For 9 crystals of space group Amm2, band gap and effective hole mass were calculated with r2SCAN, using GPAW. The results are tabulated below. Mean atomic mass follows directly from composition and needs no calculation.

```
crystal     band gap (eV)  hole mass (mₑ)  mean atomic mass (u)
Be3CdSeS3            2.04            0.49                  39.3
NaLaZr2O6            3.96            1.49                  44.0
Sc2AlIn3N6           1.66            1.53                  45.4
KLaZr2O6             3.74            1.43                  45.6
Zn3CdO4              0.73            0.41                  46.6
CsNbO3               4.27            2.86                  54.8
HfTiSn2O6            2.22            0.52                  56.0
KYHf2O6              4.56            1.62                  58.1
Cs2AgAuO2            1.67            0.64                 100.4
```

Band gap ranges from 0.73 eV for Zn3CdO4 to 4.56 eV for KYHf2O6. Crystals with a larger effective hole mass mostly have a larger band gap as well. The tendency does not hold for Sc2AlIn3N6 and HfTiSn2O6. Despite a larger effective hole mass (1.53 mₑ against 0.52 mₑ), Sc2AlIn3N6 has a smaller band gap, 1.66 eV against 2.22 eV.